# Calculated electron affinity and ionisation energy for films that contain nickel

We calculated electron affinity and ionisation energy for 12 films that contain nickel with PBE, running Quantum ESPRESSO 7.5. The values follow.

```
crystal            crystal structure    film  electron affinity (eV)  ionisation energy (eV)
SrTiNi2Sb2(11-20)                R3m   6.5 Å                    3.72                    3.81
MgNiO2(11-20)                   R-3m   4.5 Å                    3.86                    3.95
TiNiSi(110)             half-Heusler   7.9 Å                    3.97                    4.09
ZrHfNi2Sn2(11-20)                R3m   4.3 Å                    3.81                    4.10
Zr2NiPtSn2(11-20)                R3m   4.4 Å                    3.88                    4.13
NiSnAs2(11-20)                   R3m   6.0 Å                    4.45                    4.51
SrNi2As2(101)                 I4/mmm   3.9 Å                    4.48                    4.62
NiPt3S4(110)                    Pmmm   9.0 Å                    5.13                    5.38
NiAs2O6(11-20)                 P-31m   4.9 Å                    6.31                    6.96
MgNiF4(100)                     Cmmm  13.2 Å                    6.56                    7.04
LiNiIO6(11-20)                  P312   9.9 Å                    7.24                    7.26
NiWO4(001)                      P2/c   9.9 Å                    6.71                    7.29
```

The highest ionisation energy is that of NiWO4(001), at 7.29 eV, and the lowest is that of SrTiNi2Sb2(11-20), at 3.81 eV. Broadly, electron affinity rises with ionisation energy.

An exception is ZrHfNi2Sn2(11-20). Its ionisation energy, 4.10 eV, is higher than that of MgNiO2(11-20), 3.95 eV, but its electron affinity, 3.81 eV, is smaller than the 3.86 eV of MgNiO2(11-20). The 4 crystals that contain oxygen have a mean ionisation energy of 6.37 eV, the others one of 4.71 eV.